Logged here are 13 crystals that contain titanium with their formation energy and density, computed at the LDA level using VASP.

| crystal | structure | formation energy (eV/atom) | density (g/cm³) |
|---|---|---|---|
| TiNbO4 | I-4m2 | -3.183 | 4.807 |
| BaSrTiSnO6 | P4mm | -3.079 | 6.359 |
| TiO | C2/m | -2.974 | 5.204 |
| ZrTi2Pb3O9 | Cm | -2.729 | 8.298 |
| TiSnO4 | I-4m2 | -2.673 | 5.144 |
| TiGe2O6 | C222 | -2.332 | 3.075 |
| HfTiPt2O6 | R3 | -2.032 | 10.406 |
| TiNbN2 | P2/m | -1.821 | 7.195 |
| TiNb2CN2 | P3m1 | -1.270 | 7.358 |
| TiNi6Si4 | P-6m2 | -0.687 | 6.779 |
| TiGaNi | P-62m | -0.622 | 7.483 |
| TiWC | P3m1 | -0.516 | 11.134 |
| Ti2Co5Ir | Amm2 | -0.389 | 10.668 |

Density runs from 3.075 g/cm³ for TiGe2O6 up to 11.134 g/cm³ for TiWC. On the whole, crystals with a higher density also have a higher formation energy. The tendency is not without exceptions.

BaSrTiSnO6 goes against this: its density is higher than that of TiGe2O6 (6.359 g/cm³ against 3.075 g/cm³), yet its formation energy is lower (-3.079 eV/atom against -2.332 eV/atom). ZrTi2Pb3O9 and TiNi6Si4 also break the pattern. Although ZrTi2Pb3O9 has a higher density than TiNi6Si4 (8.298 g/cm³ and 6.779 g/cm³ respectively), its formation energy is lower: -2.729 eV/atom, compared with -0.687 eV/atom. Mean density: 6.185 g/cm³ for the 7 crystals that contain oxygen, 8.436 g/cm³ for all the others.